# Computed values of density, mean nearest-neighbour distance and shear modulus for crystals that contain vanadium

The following table gives 12 crystals that contain vanadium together with their density, mean nearest-neighbour distance and shear modulus, as obtained from PET-OMat-S calculations run in UPET.

```
crystal                   density (g/cm³)  mean nearest-neighbour distance (Å)  shear modulus (GPa)
VGaC2 (R3m)                           4.9                                 1.92                 49.5
NbVCrN3 (P-62m)                       6.5                                 1.94                129.7
VAlO3 (cubic perovskite)              4.3                                 1.97                 90.8
HfVF6 (Fm-3m)                         4.1                                 2.02                 33.1
VCr3N4 (Pmmm)                         6.2                                 2.05                109.7
V3Co3Si2GeSn (Pm)                     6.7                                 2.35                 58.4
VCoPt2Si4 (Pm)                        9.0                                 2.40                 64.8
V2PSe (P-6m2)                         6.0                                 2.43                 91.6
VFeGe (P-62m)                         7.5                                 2.44                 78.5
VNiIr2Si4 (P4/mmm)                    9.9                                 2.52                 61.6
V2CuAuTe4 (P-6m2)                     6.5                                 2.58                  7.4
VW3Si7Ge (Cm)                         8.8                                 2.60                149.3
```

In this table the shear modulus and the density show no clear relation to each other.